## Density of states near the Fermi level and work function computed for sheets that contain sulfur

For 6 sheets that contain sulfur, density of states near the Fermi level and work function were calculated with optB88-vdW using SIESTA 5.4.2 and are tabulated below. Structures were relaxed beforehand with PBE+D3(BJ).

| crystal | form | DOS within 0.2 eV of the Fermi level (states/eV per atom) | work function (eV) |
|---|---|---|---|
| TiSnSe2S2 | 2 layers | 0.25 | 6.1 |
| Nb2CS2 | 3 layers | 0.31 | 5.7 |
| TaNbS4 | 2 layers | 0.54 | 5.5 |
| ReSeS | 4 layers | 0.69 | 4.5 |
| TaS2 | 2 layers | 0.77 | 6.2 |
| VWS4 | 2 layers | 0.52 | 6.0 |

The work function is largest for TaS2 (6.2 eV) and smallest for ReSeS (4.5 eV). Across the table, work function and density of states near the Fermi level vary without a clear relation.